The values in the following table are the band gaps of 9 crystals that contain oxygen. I obtained them from PBE calculations carried out in VASP. I did not calculate the mean atomic mass: it follows from the formula alone.

<table>
<tr><th>crystal</th><th>mean atomic mass (u)</th><th>band gap (eV)</th></tr>
<tr><td>PbO2 (P4_2/nmc)</td><td>79.73</td><td>0.00</td></tr>
<tr><td>K2TaO3 (P-4m2)</td><td>51.19</td><td>0.00</td></tr>
<tr><td>MgFe3O (P4/nmm)</td><td>41.57</td><td>0.00</td></tr>
<tr><td>Mg3Zn2O (R-3m)</td><td>36.61</td><td>0.00</td></tr>
<tr><td>TaPbO4 (P2)</td><td>75.36</td><td>0.26</td></tr>
<tr><td>Be3Te2O (P4mm)</td><td>49.71</td><td>1.19</td></tr>
<tr><td>TiO2 (P2_1/c)</td><td>26.62</td><td>2.25</td></tr>
<tr><td>Ga2SnO4 (P6_322)</td><td>46.02</td><td>2.64</td></tr>
<tr><td>Cs2Mo2PbO8 (R-3m)</td><td>60.99</td><td>3.58</td></tr>
</table>

Knowing the mean atomic mass of a crystal in this table tells little about its band gap.